## Worked example: change in volume per atom and maximum gap near the Fermi level of point defects in crystals that contain nitrogen

In the table that follows, each of 9 point defects in crystals that contain nitrogen is listed with its change in volume per atom and maximum gap near the Fermi level, as calculated in VASP 6.6.1 with PBE.

| crystal | crystal structure | defect | change in volume (%) | max. gap near the Fermi level (eV) |
|---|---|---|---|---|
| Al5GaN6 | Cm | 5.56% C | 1.0 | 2.83 |
| KAuC2N2 | R-3 | Na-doped, cell of 36 atoms | −4.2 | 2.74 |
| GaAlN2 | Pm | 6.25% C | 0.7 | 2.04 |
| Zr3N2O3 | Cmc2_1 | 12.5% C | 0.6 | 1.84 |
| Li4ZnH3N3 | Imm2 | In-doped, cell of 44 atoms | 5.8 | 1.54 |
| AlGa5N6 | P3m1 | O-doped, cell of 36 atoms | 1.4 | 1.42 |
| ScAlN2 | R-3m | 12.5% Si | 14.4 | 0.46 |
| AlGa3In4N8 | Pm | Cd-doped, cell of 32 atoms | 2.2 | 0.39 |
| LiZnN | half-Heusler | Mg-doped, cell of 48 atoms | 2.5 | 0.37 |

As a rule, though not without exceptions, a larger change in volume per atom goes together with a smaller maximum gap near the Fermi level in this table. One exception is Al5GaN6 with 5.56% C compared with Zr3N2O3 with 12.5% C. Its change in volume per atom of 1.0 % exceeds the 0.6 % of Zr3N2O3 with 12.5% C, while its maximum gap near the Fermi level of 2.83 eV is larger than the 1.84 eV of Zr3N2O3 with 12.5% C. We find another departure from the pattern in In-doped Li4ZnH3N3 and Cd-doped AlGa3In4N8. With 5.8 %, the change in volume per atom of In-doped Li4ZnH3N3 is larger than the 2.2 % of Cd-doped AlGa3In4N8, and yet the maximum gap near the Fermi level of In-doped Li4ZnH3N3, 1.54 eV, is larger than that of Cd-doped AlGa3In4N8, 0.39 eV. The change in volume per atom is largest for ScAlN2 with 12.5% Si, at 14.4 %, and smallest for Na-doped KAuC2N2, at −4.2 %.